## The volume per atom and formation energy of crystals that contain tungsten

For 14 crystals that contain tungsten, the volume per atom and formation energy were calculated with rev-vdW-DF2 using VASP, and the results are collected in the following table. The mean atomic mass needs no calculation, since it is determined by the formula of each crystal.

```
crystal           volume per atom (Å³)  mean atomic mass (u)  formation energy (eV/atom)
WSiC2O8 (P3)                      18.3                    30                       -1.38
TiWO5 (Pmc2_1)                    15.1                    45                       -2.49
VWO4 (I-4m2)                      10.4                    50                       -2.28
ReW2MoS8 (Pmm2)                   17.9                    76                       -0.85
NbWSe2S2 (Pm)                     19.9                    83                       -0.88
CuWSe4 (P2/m)                     21.0                    94                       -0.15
RuWP2I2 (P-6m2)                   20.4                   100                        0.20
WSnTe2S2 (P3m1)                   23.6                   104                       -0.25
WAsBr (P6_3mc)                    20.8                   113                       -0.09
VWMo2Te8 (P3m1)                   25.3                   121                       -0.21
TaWTe2Se2 (P3m1)                  23.7                   130                       -0.42
W2Mo3 (C2/m)                      15.7                   131                       -0.01
W4Te7Se (Cm)                      24.9                   142                       -0.11
ReWTe4 (P2_1/m)                   25.7                   147                       -0.01
```

A higher formation energy usually goes together with a higher mean atomic mass in this table. Not every pair follows this rule. With 0.20 eV/atom against -0.42 eV/atom, RuWP2I2 has a higher formation energy than TaWTe2Se2, but its mean atomic mass is lower: 100 u compared with 130 u.

CuWSe4 also departs from the tendency. Its formation energy of -0.15 eV/atom is higher than the -0.25 eV/atom of WSnTe2S2, yet its mean atomic mass, 94 u, is lower than that of WSnTe2S2, which is 104 u. Of the crystals listed, 3 contain oxygen. Their mean formation energy is -2.05 eV/atom, while the mean for all others is -0.25 eV/atom.